**Computed mean nearest-neighbour distance and surface energy across films with (11-20) faces**

The following values of mean nearest-neighbour distance and surface energy were calculated for 15 films with (11-20) faces with PET-OMAD-S+D3(BJ), using UPET.

```
crystal            crystal structure    film  mean nearest-neighbour distance (Å)  surface energy (J/m²)
Hg5Te2Se2S(11-20)                R3m   8.8 Å                                2.601                    0.3
CdSnO3(11-20)                    R-3   8.2 Å                                2.062                    1.5
MgZnO2(11-20)                   R-3m   7.6 Å                                2.038                    2.5
TiSi3C4(11-20)                  P3m1   4.7 Å                                1.834                    2.9
Zn2Cd2TeS3(11-20)               P3m1   6.1 Å                                2.370                    0.5
GaInSbAs(11-20)                 P3m1   6.4 Å                                2.524                    0.7
CdPbTeSe(11-20)                 P3m1   6.9 Å                                2.705                    0.4
Al2PN(11-20)                    P3m1   6.9 Å                                1.961                    0.8
Al2SbP(11-20)                    R3m  18.5 Å                                2.416                    0.9
GaAlSb2(11-20)                   R3m   6.5 Å                                2.629                    0.8
AlGeP(11-20)                    P3m1   3.9 Å                                2.327                    1.1
Ga4InSb5(11-20)                  R3m   4.4 Å                                2.620                    0.7
CuScO2(11-20)                   R-3m   4.8 Å                                1.857                    1.6
Al5As2P3(11-20)                  R3m   3.9 Å                                2.331                    1.0
MgTe(11-20)                 wurtzite  11.5 Å                                2.728                    0.5
```

Of the crystals listed, TiSi3C4(11-20) has the highest surface energy (2.9 J/m²) and Hg5Te2Se2S(11-20) the lowest surface energy (0.3 J/m²). In most cases, a higher surface energy goes with a smaller mean nearest-neighbour distance.

The tendency does not hold for GaAlSb2(11-20) and Zn2Cd2TeS3(11-20). Although GaAlSb2(11-20) has the higher surface energy, 0.8 J/m² compared with 0.5 J/m², its mean nearest-neighbour distance of 2.629 Å is larger than the 2.370 Å of Zn2Cd2TeS3(11-20). Averaged over the 3 crystals that contain oxygen, the surface energy is 1.9 J/m², against 0.9 J/m² for the rest.